Listed below are the mean nearest-neighbour distance and density of 9 crystals that contain titanium. All values were calculated with PW91 in ABINIT.

| crystal | structure | mean nearest-neighbour distance (Å) | density (g/cm³) |
|---|---|---|---|
| TiOs | CsCl type | 2.68 | 13.345 |
| TiW | CsCl type | 2.75 | 11.983 |
| PbTiO3 | cubic perovskite | 2.14 | 8.097 |
| TiWSi2 | P-6m2 | 2.59 | 7.930 |
| PbTiO3 | P4mm | 1.99 | 7.220 |
| TiMoSi2 | P-6m2 | 2.58 | 5.513 |
| TiN | rock salt | 2.12 | 5.362 |
| ZrTiO4 | I-4m2 | 2.00 | 4.300 |
| TiO2 | P4_2/mnm | 1.96 | 4.160 |

In the table, the highest density belongs to TiOs (13.345 g/cm³) and the lowest density to TiO2 (4.160 g/cm³). Crystals with a higher density tend to have a larger mean nearest-neighbour distance. Against this tendency, PbTiO3 (P4mm) has a higher density than TiN (7.220 g/cm³ and 5.362 g/cm³) and still a smaller mean nearest-neighbour distance (1.99 Å and 2.12 Å). For the 4 crystals that contain oxygen, the mean density is 5.944 g/cm³, compared with 8.827 g/cm³ for the rest.